## Calculated maximum atomic spin moment, electron affinity and ionisation energy of films with (001) faces that contain oxygen

This table reports calculated maximum atomic spin moment, electron affinity and ionisation energy for 6 films with (001) faces that contain oxygen. All values come from r2SCAN calculations performed in VASP 6.6.1. The crystal structures used in these calculations had previously been relaxed with PBEsol.

```
crystal,crystal structure,film,max. spin moment of an atom (μB),electron affinity (eV),ionisation energy (eV)
CrO2(001),–,"7 Å, O at the surface",2.8,6.30,6.411
Ba2CuP2Se2O6(001),–,"13 Å, Se at the surface",0.5,6.11,6.125
NiWO4(001),P2/c,4.9 Å,1.7,5.33,7.227
VO2(001),rutile,4.2 Å,0.9,4.97,5.114
MnWO4(001),P2/c,10.0 Å,4.5,4.15,5.648
Ti3O5(001),Cmcm,5.0 Å,0.0,3.68,4.881
```

For most pairs of crystals in the table, the one with the larger electron affinity also has the higher ionisation energy. An exception is CrO2(001). Its electron affinity (6.30 eV) is larger than that of NiWO4(001) (5.33 eV), yet its ionisation energy, 6.411 eV, is lower than the 7.227 eV of NiWO4(001). CrO2(001) shows the largest electron affinity in the set, 6.30 eV, while the smallest electron affinity, 3.68 eV, is found for Ti3O5(001).